We calculated mean nearest-neighbour distance and density for 11 crystals of space group Pm with r2SCAN, using the unnamed plane-wave code, and put the results in the table below. Just to be clear, the mean atomic mass comes from the formula, not from the calculations.

```
crystal,mean nearest-neighbour distance (Å),mean atomic mass (u),density (g/cm³)
Ag5PdSn2,2.8824,110.40,10.1
Pd3PtSi4,2.4290,78.34,8.8
BaCa7Pb16,3.2175,155.54,8.1
In4Ag3Sb,2.8192,113.08,7.9
Ni4SiGe3,2.3091,60.09,7.7
Ni7PdSi4Ge4,2.3147,57.51,7.4
Zr3HfSi8,2.5657,56.40,5.6
MgCd5Te6,2.8259,112.66,5.3
Cd4SeS3,2.5581,78.10,4.9
Al5GaIn2As5N3,2.1302,53.18,4.8
Li2Sb2Se3S,2.5978,65.80,4.5
```

In most cases, a crystal with a higher mean atomic mass also has a larger mean nearest-neighbour distance. It doesn't hold for Pd3PtSi4 compared with Zr3HfSi8. Its mean atomic mass is higher (78.34 u against 56.40 u), yet its mean nearest-neighbour distance, at 2.4290 Å, is smaller than that of Zr3HfSi8, at 2.5657 Å. Of all the crystals listed, BaCa7Pb16 comes out with the largest mean nearest-neighbour distance, 3.2175 Å, while Al5GaIn2As5N3 has the smallest, 2.1302 Å. Calculations like these don't tell us whether all of these crystals can actually be made. Some of them exist only on paper.